## Calculated maximum atomic spin moment, maximum shift of a host atom and defect formation energy of selenium vacancies

This table gives calculated maximum atomic spin moment, maximum shift of a host atom and defect formation energy for 6 selenium vacancies. The method is PBE+D3(BJ), and the program is GPAW 26.7.0.

| crystal | crystal structure | defect | max. spin moment of an atom (μB) | max. shift of a host atom (Å) | defect formation energy (eV) |
|---|---|---|---|---|---|
| TaVW2Se8 | Pmm2 | Se vacancy (site 1 of 4), cell of 23 atoms | 0.000 | 0.55 | 2.104 |
| VMoSe3S | P3m1 | Se vacancy (site 3 of 3), cell of 23 atoms | 0.744 | 0.06 | 2.986 |
| VMoSe2S2 | P3m1 | Se vacancy (next to 3 V), cell of 23 atoms | 0.001 | 0.53 | 1.781 |
| NbVSe4 | P-6m2 | Se vacancy (next to 3 V), cell of 23 atoms | 0.000 | 0.70 | 2.083 |
| VSe2 | CdI2 type | Se vacancy, cell of 23 atoms | 0.525 | 0.38 | 1.262 |
| VMoSeS3 | P3m1 | Se vacancy, cell of 23 atoms | 0.707 | 0.05 | 2.768 |

Crystals with a larger maximum shift of a host atom mostly have a smaller maximum atomic spin moment. The Se vacancy in VMoSe3S and the Se vacancy in VMoSeS3 go against the tendency. With 0.06 Å against 0.05 Å, the maximum shift of a host atom of the Se vacancy in VMoSe3S is larger, while its maximum atomic spin moment, 0.744 μB, is larger than that of the Se vacancy in VMoSeS3, 0.707 μB. Among the 3 crystals that contain sulfur, the mean maximum atomic spin moment is 0.484 μB. The other crystals give a mean of 0.175 μB.

The energies below are for neutral defects, measured against the pure elements as the source and sink of atoms.